What follows is a table of 7 crystals of space group Cmmm that contain nitrogen. The lattice parameter c and lattice parameter b given for each were calculated in VASP with AM05.

<table>
<tr><th>crystal</th><th>c (Å)</th><th>b (Å)</th></tr>
<tr><td>SiPbN2F2</td><td>3.001</td><td>7.530</td></tr>
<tr><td>Ti4CN3</td><td>2.983</td><td>8.454</td></tr>
<tr><td>Sc2AlInN4</td><td>3.114</td><td>8.899</td></tr>
<tr><td>Hf4CN3</td><td>3.194</td><td>9.029</td></tr>
<tr><td>Sc2GaInN4</td><td>3.131</td><td>9.057</td></tr>
<tr><td>Zr4CN3</td><td>3.239</td><td>9.162</td></tr>
<tr><td>YSc2InN4</td><td>3.279</td><td>9.330</td></tr>
</table>

A larger lattice parameter c mostly goes together with a larger lattice parameter b in this table, although some crystals depart from this. Compare SiPbN2F2 with Ti4CN3. The lattice parameter c is 3.001 Å for SiPbN2F2 and 2.983 Å for Ti4CN3, so that of SiPbN2F2 is larger. Even so, the lattice parameter b of SiPbN2F2, 7.530 Å, is smaller than that of Ti4CN3, 8.454 Å. Taking the 3 crystals that contain indium on their own, we find a mean lattice parameter b of 9.095 Å. For the remaining crystals the mean is 8.544 Å. Of all the crystals in the table, YSc2InN4 has the largest lattice parameter b, 9.330 Å, and SiPbN2F2 the smallest, 7.530 Å.

A word of caution is in order: the calculations do not establish that each of these crystals can be made, and some of them exist only on paper.